**Computed distance to the site's neighbours and change in volume per atom of point defects in crystals that contain arsenic**

The distance to the site's neighbours and change in volume per atom in the following table are calculated values. They were obtained with PET-MAD-S 1.6 in UPET 0.3.1 for 9 point defects in crystals that contain arsenic.

| crystal | crystal structure | defect | mean distance to neighbours (Å) | change in volume (%) |
|---|---|---|---|---|
| BiAsSe | Pnma | Sn-doped, cell of 24 atoms | 2.82 | 0.7 |
| Pd2As | P-62m | 11.1% Ge | 2.60 | -0.4 |
| InPd5As | P4/mmm | Ga-doped, cell of 28 atoms | 2.51 | 0.0 |
| Sr2AsH | P4/mmm | Ge-doped, −1% biaxial strain in the (001) plane, cell of 32 atoms | 3.25 | -0.6 |
| GaMoAs | Fmm2 | 20% Sb, +0.8% biaxial strain in the (110) plane | 2.95 | 1.5 |
| AlGaInAsP2 | Cm | Ge-doped, cell of 36 atoms | 2.43 | 0.8 |
| Ga3Sb2As | P3m1 | P-doped, cell of 24 atoms | 2.42 | -3.0 |
| TaSiAs | P4/nmm | Ga-doped, +1% biaxial strain in the (001) plane, cell of 24 atoms | 2.60 | 0.3 |
| SrCu4As2 | R-3m | 7.14% S | 2.38 | -0.1 |

No clear connection between the change in volume per atom and the distance to the site's neighbours can be seen in this table. With 1.5 %, the change in volume per atom of GaMoAs with 20% Sb is the largest in this table. The change in volume per atom of P-doped Ga3Sb2As, -3.0 %, is the smallest.